**On the mean nearest-neighbour distance, elastic constant C12 and elastic constant C13 of crystals of space group P3m1**

This table holds calculated mean nearest-neighbour distance, elastic constant C12 and elastic constant C13 for 9 crystals of space group P3m1, obtained with MACE-MPA-0 in MACE 0.3.16.

<table>
<tr><th>crystal</th><th>mean nearest-neighbour distance (Å)</th><th>C12 (GPa)</th><th>C13 (GPa)</th></tr>
<tr><td>LiYTeSe</td><td>2.89</td><td>17.53</td><td>6</td></tr>
<tr><td>CdHg2Te3</td><td>2.88</td><td>27.18</td><td>22</td></tr>
<tr><td>MgCd2SnO4</td><td>2.15</td><td>62.90</td><td>76</td></tr>
<tr><td>NiAuSnBi</td><td>2.69</td><td>69.63</td><td>59</td></tr>
<tr><td>CdCu2O3</td><td>2.02</td><td>94.48</td><td>84</td></tr>
<tr><td>Mg3Zn4CdO8</td><td>2.00</td><td>94.79</td><td>84</td></tr>
<tr><td>Zn5CuO6</td><td>1.99</td><td>114.97</td><td>96</td></tr>
<tr><td>Al3NiPt4</td><td>2.53</td><td>136.16</td><td>139</td></tr>
<tr><td>FeCoPt</td><td>2.53</td><td>137.90</td><td>119</td></tr>
</table>

For elastic constant C13, the extremes were Al3NiPt4 at 139 GPa and LiYTeSe at 6 GPa. As a tendency, crystals with a higher elastic constant C13 also showed a higher elastic constant C12. This did not hold for MgCd2SnO4 and NiAuSnBi. MgCd2SnO4 had a higher elastic constant C13 (76 GPa, against 59 GPa for NiAuSnBi), and yet its elastic constant C12 was lower: 62.90 GPa against 69.63 GPa.